A table of maximum zone-centre phonon frequency without LO shift, mean nearest-neighbour distance and minimum optical phonon frequency for crystals that contain magnesium

The values in the following table, the maximum zone-centre phonon frequency without LO shift, mean nearest-neighbour distance and minimum optical phonon frequency of 12 crystals that contain magnesium, were obtained from r2SCAN calculations in VASP.

| crystal | structure | max. phonon at Γ, no LO shift (cm⁻¹) | mean nearest-neighbour distance (Å) | min. optical phonon at Γ (cm⁻¹) |
|---|---|---|---|---|
| Mg3Sb2 | P-3m1 | 250.0 | 2.88 | 76.8 |
| BaMg2AsP | P3m1 | 303.8 | 2.78 | 94.2 |
| Mg2Pd | antifluorite | 261.2 | 2.71 | 193.1 |
| MgCdSe2 | R3m | 283.0 | 2.59 | 45.2 |
| MgIr2Si | Heusler | 381.6 | 2.59 | 161.0 |
| Mg2PCl | P-6m2 | 344.9 | 2.58 | 120.7 |
| Mg3ZnS4 | Pm-3m | 315.1 | 2.58 | -120.4 |
| Mg2SeS | P-4m2 | 333.4 | 2.49 | 108.7 |
| Mg3SeS2 | P3m1 | 378.2 | 2.47 | 59.7 |
| MgCd3O4 | Pmmm | 504.2 | 2.26 | 13.7 |
| Mg2CdN2 | P-3m1 | 513.2 | 2.18 | 102.6 |
| Mg2ZrO4 | spinel | 774.2 | 2.01 | 163.3 |

The largest mean nearest-neighbour distance belongs to Mg3Sb2 (2.88 Å) and the smallest to Mg2ZrO4 (2.01 Å). On the whole, the maximum zone-centre phonon frequency without LO shift is lower where the mean nearest-neighbour distance is larger, although the rule is not strict. MgIr2Si and Mg2SeS provide a counterexample. The mean nearest-neighbour distance of MgIr2Si is larger (2.59 Å against 2.49 Å), but the maximum zone-centre phonon frequency without LO shift of MgIr2Si is higher (381.6 cm⁻¹ against 333.4 cm⁻¹).

Looking at the phonon table, we read any negative frequency as an imaginary one, since that is how imaginary frequencies are recorded here, and conclude that the structure is not stable in this form.